Results for sheets that contain selenium: layer spacing and density of states near the Fermi level

We start with 18 sheets that contain selenium. Their layer spacing and density of states near the Fermi level were calculated with PBE+D3(BJ) in GPAW, and the table shows the results.

```
crystal	form	layer spacing (Å)	DOS within 0.2 eV of the Fermi level (states/eV per atom)
W2Te3Se	3 layers	6.827	0.20
TiSeS	turned 180°, Se over Se	5.893	0.25
HgSiSeC	2 layers	6.344	0.35
Hf4Te4SeS3	2 layers	6.312	0.18
VSn2Se3S3	2 layers	5.746	0.34
NbSe2	turned 180°, Se over Nb	6.334	0.89
TiSe2	3 layers	5.924	0.29
HfTeSe	parallel, Te over Se	7.041	0.21
TaSeS	turned 180°, Se over S	6.655	0.80
GeSe2	turned 180°, Se over a deeper Se	5.902	0.26
TaSe2	parallel, Se over a hollow	6.294	0.79
TiSnSe4	3 layers	5.987	0.26
TiSnSe3S	3 layers	5.986	0.23
NbSn2Se2S4	2 layers	5.876	0.22
TaTeSe	4 layers	6.533	0.86
ReMoSe4	2 layers	6.408	0.43
Hf3SnSe8	2 layers	6.144	0.13
WSeC	2 layers	6.487	0.34
```

HfTeSe stands out with the largest layer spacing in the table (7.041 Å), while the smallest layer spacing belongs to VSn2Se3S3 (5.746 Å). If you compare the layer spacing with the density of states near the Fermi level crystal by crystal, no clear trend appears. Averaged over the 4 crystals that contain tellurium, the layer spacing is 6.678 Å. For the remaining crystals the average is 6.141 Å.